Results for crystals of space group Fm-3m: minimum direct gaps

For 10 crystals of space group Fm-3m I calculated the minimum direct gaps with RPBE, using GPAW, and the following table sets out the results. Before these calculations, the structures had been relaxed with another method, namely PBE. The mean atomic mass in the table is not a result of the calculations. It follows directly from the formula.

```
crystal    minimum direct gap (eV)  mean atomic mass (u)
K2PtI6                       0.479                114.96
K2PtBr6                      1.185                 83.63
K2PtCl6                      1.838                 54.00
Na2TaNbO6                    1.953                 41.58
Li2TaNbO6                    2.004                 38.37
Ba2ZrTiO6                    2.360                 50.97
K2PtH6                       4.447                 31.04
Cs2RbBiF6                    5.016                 67.43
Cs2RbInF6                    5.670                 58.01
Cs2RbYF6                     6.547                 55.42
```

If we sort the table by minimum direct gap, K2PtI6 comes at one end with 0.479 eV and Cs2RbYF6 at the other with 6.547 eV. Knowing the mean atomic mass of a crystal in this table tells us little about its minimum direct gap. The mean minimum direct gap is 5.744 eV for the 3 crystals that contain fluorine and 2.038 eV for all others. Calculations of this kind leave open whether each of these crystals can be made. A few exist only on paper.